Listed are 7 crystals that contain selenium together with their bulk modulus and elastic constant C33. The values were calculated in SevenNet 0.13.0 with SevenNet-l3i5.

```
crystal             bulk modulus (GPa)  C33 (GPa)
BaTiSe3 (P3m1)                    48.2         58
Sn2SeS (P4/mmm)                   54.1        117
MgHg2Te2Se (I-4m2)                36.2         43
Pb3SeS2 (I4/mmm)                  49.8        110
Na3AsSe3 (R3c)                    16.3         16
ScInSe3 (R-3c)                    46.3         49
Mg2SeS (P3m1)                     49.7         78
```

The highest bulk modulus in the table belongs to Sn2SeS (54.1 GPa), the lowest to Na3AsSe3 (16.3 GPa). There is no exception to the rule that the ordering by elastic constant C33 matches the ordering by bulk modulus here. The 3 crystals that contain sulfur have a mean bulk modulus of 51.2 GPa, against 36.8 GPa for the remaining entries.